Using SIESTA, I obtained the mean nearest-neighbour distance and density of 13 crystals of space group P4/mmm at the PW91 level. These calculated values are listed in the table. The mean atomic mass is given for reference and comes from the chemical formula, not from any calculation.

| crystal | mean nearest-neighbour distance (Å) | density (g/cm³) | mean atomic mass (u) |
|---|---|---|---|
| RbKCl2 | 3.281 | 2.295 | 48.9 |
| SrCaTi2O6 | 2.116 | 4.434 | 31.9 |
| SrCaZr2O6 | 2.248 | 4.704 | 40.6 |
| BaTiAl2O6 | 2.004 | 5.237 | 33.5 |
| BaSrTi2O6 | 2.153 | 5.484 | 41.7 |
| LaTiSeO2 | 2.299 | 5.946 | 59.5 |
| Sr2ZrHfO6 | 2.249 | 6.231 | 54.1 |
| SrCaHf2O6 | 2.232 | 6.874 | 58.1 |
| BaTi2PbO6 | 2.164 | 6.967 | 53.6 |
| Al5CoW2 | 2.671 | 7.909 | 70.2 |
| HgCdTe2 | 3.063 | 8.194 | 142.1 |
| ZrTaC2 | 2.287 | 10.178 | 74.0 |
| TiCu9Pt2 | 2.623 | 10.800 | 84.2 |

In this set, the mean nearest-neighbour distance is largest for RbKCl2 and smallest for BaTiAl2O6, at 3.281 Å and 2.004 Å respectively. I observe a general tendency for the mean nearest-neighbour distance to be larger in crystals whose mean atomic mass is higher, with some exceptions. The trend breaks down for ZrTaC2 relative to RbKCl2. Its mean atomic mass is higher, at 74.0 u against 48.9 u, but its mean nearest-neighbour distance is smaller, at 2.287 Å against 3.281 Å. The series SrCaTi2O6 2.116 Å, SrCaZr2O6 2.248 Å, SrCaHf2O6 2.232 Å differs only in one element, taken down a group, but the mean nearest-neighbour distance shows no steady trend along it. The densities obtained with PW91 are expected to be slightly below measured values, because PW91 usually gives slightly larger volumes.